# Computed minimum direct gap, electron affinity and ionisation energy for films that contain sulfur

For 7 films that contain sulfur, we calculated the minimum direct gap, electron affinity and ionisation energy with WC, using Quantum ESPRESSO. The results are collected in the table below. The geometries were taken from a preceding relaxation with r2SCAN.

| crystal | crystal structure | film | minimum direct gap (eV) | electron affinity (eV) | ionisation energy (eV) |
|---|---|---|---|---|---|
| MgCdS2(11-20) | P3m1 | 8.2 Å | 2.427 | 3.9 | 6.32 |
| Cd2HgS3(11-20) | P3m1 | 8.3 Å | 1.232 | 4.6 | 5.83 |
| CdS(10-10) | NiAs type | 13.2 Å | 0.521 | 5.2 | 5.76 |
| PtS(101) | P4_2/mmc | 12.1 Å | 0.507 | 5.0 | 5.43 |
| Cd2HgTe2S(010) | Imm2 | 8.9 Å | 0.875 | 4.3 | 5.20 |
| ZnS(10-10) | P6_3mc | 10.9 Å | 0.935 | 4.2 | 5.12 |
| CdPb2S3(100) | Immm | 8.0 Å | 1.705 | 3.4 | 4.68 |

- The electron affinity ranges from 3.4 eV for CdPb2S3(100) to 5.2 eV for CdS(10-10).
- The electron affinity and the minimum direct gap broadly move in opposite directions: a larger electron affinity usually goes with a smaller minimum direct gap.
- Compared with CdPb2S3(100), MgCdS2(11-20) has a larger electron affinity (3.9 eV versus 3.4 eV) but a minimum direct gap that is larger (2.427 eV versus 1.705 eV), contrary to the general tendency.